This table covers 12 crystals of four elements. It shows band gaps. These were computed with WC, using Quantum ESPRESSO 7.5. The structures used here come from an earlier relaxation with PBEsol. Unlike the other columns, the mean atomic mass is not computed. The formula gives it.

```
crystal     structure  band gap (eV)  mean atomic mass (u)
PdPtSiGe           Pm           0.00                100.55
CaLiAlF6        P-31c           7.81                 20.89
HfFe2PbO6          R3           0.94                 59.34
NbIr2RuO8        Imm2           0.00                 58.87
MnFeCoNi5        Pmm2           0.00                 57.90
SiGeSn2O8          Pm           1.44                 38.84
Sr2ZrTiO6       Fm-3m           2.45                 41.03
TaPb2BiO6        I4/m           1.27                 90.03
VGaPb2O6       P4/mmm           0.00                 63.11
SrCaTi2O6       I-42m           2.23                 31.94
NaMg2AlSe4      I-42m           2.42                 51.81
LuScPCl           R3m           0.00                 71.59
```

There is a tendency here. A larger band gap mostly means a lower mean atomic mass. TaPb2BiO6 and NbIr2RuO8 are one exception. The band gap of TaPb2BiO6 is larger (1.27 eV against 0.00 eV). But its mean atomic mass is higher (90.03 u against 58.87 u).

The band gaps here come from WC. Such gaps are usually smaller than measured ones.